This table reports the band gaps of 8 crystals of three elements, calculated with HSE06 using PySCF. For every crystal, the structure entering these calculations had first been relaxed with PBEsol. No calculation is involved in the mean atomic mass, which follows from the composition given by the formula.

| crystal | structure | mean atomic mass (u) | band gap (eV) |
|---|---|---|---|
| ZnSiN2 | R3m | 30 | 2.080 |
| TiSiO4 | Cmmm | 23 | 2.521 |
| KSnP | P6_3mc | 63 | 1.542 |
| HfPtSi | half-Heusler | 134 | 1.859 |
| KLiSe | P4/nmm | 42 | 3.522 |
| InAlSb2 | I-42d | 96 | 1.236 |
| GeSnSe4 | I-4 | 85 | 2.041 |
| HgCdSe2 | R3m | 118 | 0.252 |

In most cases, a larger band gap goes together with a lower mean atomic mass. One deviation concerns HfPtSi and InAlSb2, where the band gap is larger for HfPtSi (1.859 eV, compared with 1.236 eV for InAlSb2) but the mean atomic mass of HfPtSi (134 u) is higher than that of InAlSb2 (96 u).